The table below covers 12 crystals of four elements. The maximum atomic spin moments in it were calculated with HSE06, using VASP. Just so it's clear, the relaxation of the structures was done earlier, with PBE. Keep in mind that the mean atomic mass comes from the formula, not from the calculations.

| crystal | mean atomic mass (u) | max. spin moment of an atom (μB) |
|---|---|---|
| TaFePb2O6 (Fm-3m) | 74.72 | 4.3 |
| CdCuSn2O4 (Amm2) | 59.67 | 0.7 |
| K2OsI5Br (I4mm) | 109.20 | 1.7 |
| Ba2HfVO6 (P4/mmm) | 60.01 | 1.0 |
| YTi4Cu3O12 (Im-3) | 33.15 | 0.5 |
| TiFe2BiO6 (R3) | 46.45 | 4.1 |
| HfTiV2O8 (Cmm2) | 38.02 | 1.0 |
| Ba2RuSnO6 (P4/mmm) | 59.04 | 1.5 |
| LaYFe2O6 (P4/mmm) | 43.55 | 4.3 |
| TiMn2SnO6 (R3) | 37.24 | 4.6 |
| NaZr2CoF11 (C2/m) | 31.56 | 2.8 |
| Sr2FeO3F (P4/nmm) | 42.58 | 4.2 |

Mean atomic mass and maximum atomic spin moment don't seem to be connected in any clear way for these crystals. For the maximum atomic spin moment, the 4 crystals that contain iron give a mean of 4.2 μB, and all the others a mean of 1.7 μB. The maximum atomic spin moment spans from 0.5 μB for YTi4Cu3O12 up to 4.6 μB for TiMn2SnO6.